Work function, density of states near the Fermi level and surface energy across films that contain selenium

Here are 13 films that contain selenium. Their work function, density of states near the Fermi level and surface energy were calculated with PBEsol in Quantum ESPRESSO.

| crystal | crystal structure | film | work function (eV) | DOS within 0.2 eV of the Fermi level (states/eV per atom) | surface energy (J/m²) |
|---|---|---|---|---|---|
| TiSe(10-10) | NiAs type | 8.7 Å | 3.9 | 1.2 | 1.10 |
| Ti9Se2(010) | Pbam | 23.0 Å | 3.9 | 1.2 | 1.59 |
| PdTeSe(11-20) | P3m1 | 9.7 Å | 4.6 | 0.3 | 0.78 |
| MnSe(10-10) | NiAs type | 9.8 Å | 4.8 | 0.6 | 0.61 |
| MnZnSe2(10-10) | P-3m1 | 9.8 Å | 5.0 | 0.3 | 0.50 |
| CuSe2(100) | Pnnm | 12.4 Å | 5.0 | 0.5 | 0.54 |
| CdSe(110) | rock salt | 12.0 Å | 5.0 | 0.1 | 0.55 |
| PtTeSe(11-20) | P3m1 | 5.9 Å | 5.1 | 0.3 | 0.86 |
| CoPtSeO(11-20) | R3m | 9.2 Å | 5.1 | 0.8 | 0.75 |
| PdSe(10-10) | NiAs type | 13.3 Å | 5.2 | 0.5 | 0.62 |
| CdCuSe2(11-20) | R3m | 4.0 Å | 5.7 | 0.8 | 0.34 |
| AgSe(110) | zinc blende | 8.3 Å | 5.7 | 0.9 | 0.35 |
| CsSeO4(001) | I4_1/amd | 14.6 Å | 7.4 | 1.3 | 0.10 |

Crystals with a larger work function mostly have a lower surface energy. PtTeSe(11-20) and MnSe(10-10) go against this: PtTeSe(11-20) has the larger work function (5.1 eV vs 4.8 eV), yet its surface energy is higher (0.86 J/m² vs 0.61 J/m²).